Tabulated are calculated minimum optical phonon frequency, c-axis thermal expansion coefficient at 300 K, transverse speed of sound and longitudinal speed of sound (PET-OMAD-S, UPET) for 17 crystals of three elements.

```
crystal   structure  min. optical phonon at Γ (cm⁻¹)  c-axis thermal expansion coefficient at 300 K (×10⁻⁶/K)  transverse speed of sound (km/s)  longitudinal speed of sound (km/s)
InB2N3         P3m1                              149                                                        1                               4.5                               8.135
TaNbMo2      P4/mmm                              111                                                        7                               2.2                               4.871
ZrHf3N4      P4/mmm                              103                                                        5                               3.5                               6.128
NaBiS2         R-3m                               93                                                       35                               2.2                               3.820
HfGeSe       P4/nmm                               86                                                        9                               2.6                               4.526
MgCdSe2        R-3m                               73                                                       27                               2.4                               4.392
AlIn2N3        P3m1                               69                                                        1                               3.2                               6.175
Bi2SO2        P-3m1                               68                                                       12                               2.2                               4.214
RbLuS2         R-3m                               67                                                       12                               2.1                               3.697
ZnCdO2         P3m1                               64                                                        1                               2.1                               4.907
Al2CuAg       P-6m2                               61                                                      -31                               2.3                               4.835
Zn2SeS         P3m1                               61                                                        7                               2.5                               4.806
CsLiSe       P4/nmm                               60                                                       20                               1.8                               2.991
K4HgP2         R-3m                               49                                                        8                               1.7                               3.133
K2PtBr4      P4/mmm                               48                                                      123                               1.3                               2.211
Al2InAs3       P3m1                               43                                                        3                               2.6                               4.819
KCdSb        P4/nmm                               41                                                       25                               1.6                               2.858
```

Where the c-axis thermal expansion coefficient at 300 K is larger, the longitudinal speed of sound is usually lower. An exception is MgCdSe2: its c-axis thermal expansion coefficient at 300 K is larger than that of K4HgP2 (27 ×10⁻⁶/K against 8 ×10⁻⁶/K), yet its longitudinal speed of sound is higher (4.392 km/s against 3.133 km/s). ZrHf3N4 and Al2CuAg also deviate, since ZrHf3N4 has the larger c-axis thermal expansion coefficient at 300 K (5 ×10⁻⁶/K vs. -31 ×10⁻⁶/K) but the higher longitudinal speed of sound (6.128 km/s vs. 4.835 km/s). The mean c-axis thermal expansion coefficient at 300 K is 52 ×10⁻⁶/K for the 3 crystals that contain potassium and 8 ×10⁻⁶/K for all others.